We calculated the mean nearest-neighbour distance and density of 13 crystals of space group Cmcm. The calculations used MACE-MPA-0 and were run in MACE. The mean atomic mass comes from the formula, not from the calculations.

| crystal | mean atomic mass (u) | mean nearest-neighbour distance (Å) | density (g/cm³) |
|---|---|---|---|
| CsCaI3 | 111 | 3.321 | 4.0 |
| ZrAg | 100 | 2.908 | 8.1 |
| Ti2Ta | 92 | 2.778 | 8.7 |
| TaSi2 | 79 | 2.499 | 9.0 |
| SrLuCuS3 | 70 | 2.500 | 5.5 |
| Cu3Se2S | 63 | 2.342 | 5.5 |
| LaLu2NbO7 | 63 | 2.100 | 7.7 |
| SnSbClO2 | 62 | 2.410 | 5.5 |
| Si3Sn | 51 | 2.417 | 3.6 |
| Al6Re | 50 | 2.575 | 5.1 |
| Ti2V | 49 | 2.609 | 5.1 |
| Na9Ga4 | 37 | 2.969 | 2.3 |
| MgCrO4 | 23 | 1.730 | 3.0 |

In general, a higher mean atomic mass goes with a higher density. CsCaI3 and LaLu2NbO7 go against this. CsCaI3 has a higher mean atomic mass (111 u against 63 u), yet its density is lower (4.0 g/cm³ against 7.7 g/cm³).

CsCaI3 is less dense than LaLu2NbO7, although its atoms are heavier. They take up more room. The volume per atom is 46.057 Å³ for CsCaI3 and 13.528 Å³ for LaLu2NbO7. At the top of the range in density is TaSi2, with 9.0 g/cm³. At the bottom is Na9Ga4, with 2.3 g/cm³.